**Calculated maximum shift of a host atom and outward shift of the neighbours for magnesium vacancies in crystals that contain oxygen**

This table lists the maximum shift of a host atom and outward shift of the neighbours of 6 magnesium vacancies in crystals that contain oxygen. We calculate all values with r2SCAN+rVV10 in the unnamed code.

| crystal | crystal structure | defect | max. shift of a host atom (Å) | mean outward shift of neighbours (Å) |
|---|---|---|---|---|
| Mg6NiO8 | Fm-3m | Mg vacancy, cell of 29 atoms | 0.086 | 0.08 |
| MgO | rock salt | Mg vacancy, cell of 53 atoms | 0.104 | 0.10 |
| Mg2SiO4 | spinel | Mg vacancy, cell of 55 atoms | 0.137 | 0.08 |
| Mg2VO3 | Immm | Mg vacancy, cell of 47 atoms | 0.162 | 0.14 |
| Mg14Ge5O24 | Pbam | Mg vacancy (site 6 of 6), cell of 85 atoms | 0.252 | 0.13 |
| MgH2O2 | P-3m1 | Mg vacancy, cell of 44 atoms | 0.264 | 0.26 |

As a rule, though not without exceptions, the outward shift of the neighbours is larger where the maximum shift of a host atom is larger. The Mg vacancy in Mg2SiO4 and the Mg vacancy in MgO run against this tendency: the Mg vacancy in Mg2SiO4 has the larger maximum shift of a host atom (0.137 Å against 0.104 Å), yet its outward shift of the neighbours is smaller (0.08 Å against 0.10 Å). The table's largest maximum shift of a host atom belongs to the Mg vacancy in MgH2O2 (0.264 Å), its smallest to the Mg vacancy in Mg6NiO8 (0.086 Å).